Using CP2K, the volume per atom and lattice parameter c were calculated at the PBE level for 16 crystals of the CdI2 type, and the values are summarised in the following table.

| crystal | volume per atom (Å³) | c (Å) |
|---|---|---|
| Pt2Rh | 15.16 | 6.7973 |
| RhRu2 | 13.97 | 6.6280 |
| Al2Ru | 15.04 | 6.2731 |
| Co2Rh | 12.35 | 6.2495 |
| Al2Ni | 13.85 | 6.1076 |
| CoGe2 | 15.18 | 5.6333 |
| IrTe2 | 26.07 | 5.6319 |
| PtTe2 | 27.03 | 5.5777 |
| CoSi2 | 12.28 | 5.3818 |
| NiSi2 | 12.82 | 5.3028 |
| SrSi2 | 23.61 | 5.1719 |
| Li2F | 12.27 | 5.0703 |
| Cr2C | 9.83 | 4.2569 |
| TiNb2 | 17.88 | 2.8670 |
| Nb2W | 17.25 | 2.8198 |
| NbMo2 | 16.59 | 2.8012 |

Values of the lattice parameter c range from 2.8012 Å for NbMo2 to 6.7973 Å for Pt2Rh. The volume per atom gives no useful indication of the lattice parameter c for the crystals listed here.